**Crystals that contain manganese, calculated bulk modulus and mean nearest-neighbour distance**

For 10 crystals that contain manganese, the bulk modulus and mean nearest-neighbour distance were computed at the LDA level in CP2K and are listed here.

```
crystal         structure  bulk modulus (GPa)  mean nearest-neighbour distance (Å)
MnCoS        half-Heusler               177.9                                2.292
MnSi2              I4/mcm               203.3                                2.371
MnSi2              I4/mmm               208.6                                2.388
Mn3Fe          Cu3Au type               349.2                                2.415
Mn3Ge          Cu3Au type               232.9                                2.513
MnSe            NiAs type                65.6                                2.586
MnZn3          Cu3Au type               119.6                                2.613
MnTe            NiAs type                51.8                                2.783
MnTe            rock salt                56.5                                2.795
MnBi2Te2Se2          R-3m                47.8                                2.841
```

Mn3Fe came out with the highest bulk modulus, 349.2 GPa, while MnBi2Te2Se2 had the lowest bulk modulus, 47.8 GPa. Crystals with a larger mean nearest-neighbour distance mostly had a lower bulk modulus, though not in every case.

The trend did not hold for Mn3Fe and MnCoS: Mn3Fe had the larger mean nearest-neighbour distance (2.415 Å, against 2.292 Å for MnCoS), but its bulk modulus, 349.2 GPa, was higher than that of MnCoS, 177.9 GPa. We split the table into the 3 crystals that contain tellurium and the rest. Their mean bulk moduli were 52.0 GPa and 193.9 GPa.